I calculated the band gap and surface energy of 6 films with (11-20) faces that contain mercury with PBEsol, using VASP 6.6.1, and the values are collected below.

```
crystal           crystal structure   film  band gap (eV)  surface energy (J/m²)
LaHg2(11-20)                 P6/mmm  5.0 Å           0.00                  0.934
HgP2(11-20)                P6_3/mmc  8.2 Å           0.00                  0.604
HgGeSb2(11-20)                  R3m  9.0 Å           0.00                  0.334
AlGaHgO4(11-20)                 R3m  7.8 Å           1.28                  0.429
HgZnTe2(11-20)                 P3m1  8.9 Å           1.30                  0.176
Zn2CdHgS4(11-20)               P3m1  9.8 Å           1.56                  0.301
```

At the top of the range in surface energy is LaHg2(11-20) with 0.934 J/m², at the bottom HgZnTe2(11-20) with 0.176 J/m². Broadly, the band gap falls as the surface energy rises across the table, though not in every case. An exception to this tendency: AlGaHgO4(11-20) has a surface energy of 0.429 J/m², above the 0.334 J/m² of HgGeSb2(11-20), but its band gap (1.28 eV) is larger than that of HgGeSb2(11-20) (0.00 eV).